## Maximum atomic spin moment and maximum gap near the Fermi level across point defects in crystals that contain oxygen

This screening covered 10 point defects in crystals that contain oxygen. Their maximum atomic spin moment and maximum gap near the Fermi level were computed with RPBE in VASP 6.6.1 and are collected in the table. Before these calculations, all structures were relaxed with a different method, PBE.

| crystal | crystal structure | defect | max. spin moment of an atom (μB) | max. gap near the Fermi level (eV) |
|---|---|---|---|---|
| Al2P3H3O9 | P6_3/m | Cl-doped, cell of 34 atoms | 0.28 | 2.58 |
| ZrHf3O8 | P2/m | Hf vacancy (site 2 of 2), cell of 23 atoms | 0.58 | 3.16 |
| Zr3HfO8 | Pmm2 | Nb-doped, cell of 48 atoms | 0.74 | 3.38 |
| Al3InO6 | R3 | 16.7% N | 0.52 | 2.14 |
| NaAlO2 | R-3m | Al vacancy, +1.2% biaxial strain in the (0001) plane, cell of 27 atoms | 0.34 | 4.46 |
| Sc2O3 | R-3c | As-doped, cell of 40 atoms | 0.33 | 1.44 |
| HfO2 | P2_1/c | Hf vacancy, cell of 23 atoms | 0.69 | 3.73 |
| ZnRh2O4 | spinel | Rh-on-Zn antisite, cell of 56 atoms | 1.77 | 0.53 |
| KSbO3 | R-3 | Sn-doped, cell of 40 atoms | 0.11 | 2.57 |
| Li2PNO6 | R32 | 25% Pt | 0.93 | 0.48 |

- The largest maximum gap near the Fermi level in the table, 4.46 eV, is found for the Al vacancy in NaAlO2. At the other end, Li2PNO6 with 25% Pt has the smallest maximum gap near the Fermi level, 0.48 eV.
- Set against the maximum gap near the Fermi level, the maximum atomic spin moment of these crystals shows no evident trend.
- Among the crystals that contain hafnium, 3 in number, the mean maximum gap near the Fermi level is 3.42 eV, against 2.03 eV among the others.